# Volume per atom, formation energy and minimum direct gap computed for crystals of space group R3m

Calculations with WC in GPAW gave the volume per atom, formation energy and minimum direct gap of the 10 crystals of space group R3m listed here. Mean atomic masses were taken from the composition given by each formula and were not part of the calculated results.

\begin{tabular}{lrrrr}
\hline
crystal & volume per atom (Å³) & mean atomic mass (u) & formation energy (eV/atom) & minimum direct gap (eV) \\
\hline
BaTiO3 & 12.8 & 46.6 & -3.19 & 2.552 \\
ZrSiC2 & 13.1 & 35.8 & 0.01 & 0.980 \\
AlAgS2 & 18.1 & 49.7 & -0.72 & 1.697 \\
SrAsH & 21.4 & 54.5 & -0.73 & 1.528 \\
B2SbAs & 15.7 & 54.6 & 0.23 & 1.439 \\
NaCNO & 14.4 & 16.3 & -0.95 & 4.705 \\
SrPH & 20.0 & 39.9 & -0.78 & 1.570 \\
Be3CdSe3S & 18.8 & 51.1 & -0.73 & 2.530 \\
NaGeNO & 17.7 & 31.4 & -0.13 & 0.453 \\
ZnCdSe2 & 25.1 & 83.9 & -0.59 & 0.596 \\
\hline
\end{tabular}

The crystals with the larger minimum direct gap generally had the lower formation energy. An exception was B2SbAs: its minimum direct gap of 1.439 eV was larger than the 0.453 eV of NaGeNO, yet its formation energy, 0.23 eV/atom, was higher than that of NaGeNO, −0.13 eV/atom. BaTiO3 and Be3CdSe3S had nearly the same minimum direct gap, 2.552 eV and 2.530 eV, but clearly different values of formation energy, −3.19 eV/atom and −0.73 eV/atom.